Using FLEUR, PBEsol calculations were carried out for 9 crystals of three elements. The table holds their calculated Fermi velocity and density of states near the Fermi level. Structure relaxation had been done earlier with r2SCAN. The mean atomic mass column followed directly from each formula and was not calculated.

```
crystal            mean Fermi velocity (×10⁵ m/s)  DOS within 0.2 eV of the Fermi level (states/eV per atom)  mean atomic mass (u)
Li2AuSn (F-43m)                             10.52                                                      0.254                 82.39
LiIr2Sn (Heusler)                            9.18                                                      0.274                127.52
Ti2GaC (R-3m)                                4.24                                                      0.352                 44.37
AlAuTe2 (P-3m1)                              6.45                                                      0.368                119.79
In2TeSe (R-3m)                               7.92                                                      0.493                109.05
Nb2SiN (P4/mmm)                              5.53                                                      0.605                 56.98
TiAlRu2 (P4/mmm)                             3.86                                                      0.645                 69.25
TiAlRh2 (P4/mmm)                             3.08                                                      0.744                 70.17
GaFe2Co (F-43m)                              2.64                                                      0.872                 60.09
```

Across the table, the density of states near the Fermi level ranged from 0.254 states/eV per atom for Li2AuSn to 0.872 states/eV per atom for GaFe2Co. Where the Fermi velocity was higher, the density of states near the Fermi level was usually lower. An exception appeared between In2TeSe and Ti2GaC. The Fermi velocity was 7.92 ×10⁵ m/s for In2TeSe and 4.24 ×10⁵ m/s for Ti2GaC, but the density of states near the Fermi level was 0.493 states/eV per atom and 0.352 states/eV per atom, so the density of states near the Fermi level of In2TeSe was higher.